The table below lists the mean nearest-neighbour distance, density of states near the Fermi level and density of 10 crystals that contain gallium, all calculated with PBEsol in VASP 6.6.1.

```
crystal,structure,mean nearest-neighbour distance (Å),DOS within 0.2 eV of the Fermi level (states/eV per atom),density (g/cm³)
Zr3Ga2,P4/mbm,2.6890,1.1,7.09
LiGaPd2,Heusler,2.5844,0.4,9.04
LiGa2Au,Heusler,2.7250,0.3,9.15
Ga3Sb2N,P3m1,2.3064,0.2,5.72
ThGa2,P6/mmm,2.6954,0.2,9.54
AlGaAsP3,P3m1,2.3693,0.2,3.38
GaBi,zinc blende,2.7418,0.1,7.29
GaB4As2N3,R3m,1.6855,0.1,5.02
Ga3AsPN,Cm,2.1370,0.0,5.13
Ga5P3N2,Imm2,2.1031,0.0,4.82
```

In most cases, a crystal with a larger mean nearest-neighbour distance than another also has a higher density. Not every pair follows this pattern. Although AlGaAsP3 has a larger mean nearest-neighbour distance than GaB4As2N3, 2.3693 Å versus 1.6855 Å, its density of 3.38 g/cm³ is lower than that of GaB4As2N3, which is 5.02 g/cm³. GaBi and ThGa2 form one more exception. The mean nearest-neighbour distance is larger for GaBi (2.7418 Å) than for ThGa2 (2.6954 Å), whereas the density of GaBi is lower, with 7.29 g/cm³ against 9.54 g/cm³ for ThGa2. If we separate the 3 crystals that contain phosphorus from the rest, their mean density is 4.44 g/cm³, against 7.55 g/cm³ for the others.